The following values of volume per atom and density for 16 crystals of three elements are calculated, not measured. The calculations used PET-MAD-S 1.6+D3(BJ) as implemented in UPET. Unlike the other columns, the mean atomic mass is fixed by the formula and was not calculated.

| crystal | structure | volume per atom (Å³) | mean atomic mass (u) | density (g/cm³) |
|---|---|---|---|---|
| Al3SbP2 | Imm2 | 22.84 | 44 | 3.207 |
| Al8Se7S | P3m1 | 24.49 | 50 | 3.394 |
| Si4GeC5 | R3m | 10.56 | 25 | 3.854 |
| GaAl3N4 | Pm | 10.56 | 26 | 4.064 |
| MgZnO2 | Cmmm | 12.17 | 30 | 4.149 |
| MgSc2Se4 | spinel | 24.49 | 61 | 4.167 |
| MgGeN2 | P3m1 | 11.80 | 31 | 4.394 |
| Ca3PbI8 | P-3m1 | 40.54 | 112 | 4.583 |
| In2SeS | P-3m1 | 27.81 | 85 | 5.086 |
| Ge2SiN4 | Cc | 10.55 | 33 | 5.157 |
| Al3InO6 | R3 | 9.35 | 29 | 5.181 |
| SiGeO4 | P2_1/c | 8.47 | 27 | 5.383 |
| Zn4Te3S | P-43m | 25.59 | 85 | 5.487 |
| Cd2TeSe | F-43m | 31.43 | 108 | 5.699 |
| MoTeS | Cm | 21.82 | 85 | 6.484 |
| BiVO4 | I4_1/a | 12.55 | 54 | 7.143 |

Where the mean atomic mass is higher, the volume per atom is usually larger too, although the relation is not strict. The tendency does not hold for Al3InO6 and Si4GeC5. Although Al3InO6 has a higher mean atomic mass (29 u, against 25 u for Si4GeC5), its volume per atom of 9.35 Å³ is smaller than the 10.56 Å³ of Si4GeC5. Likewise, MoTeS has a higher mean atomic mass than Al8Se7S (85 u and 50 u respectively), although its volume per atom, 21.82 Å³, is smaller than the 24.49 Å³ found for Al8Se7S.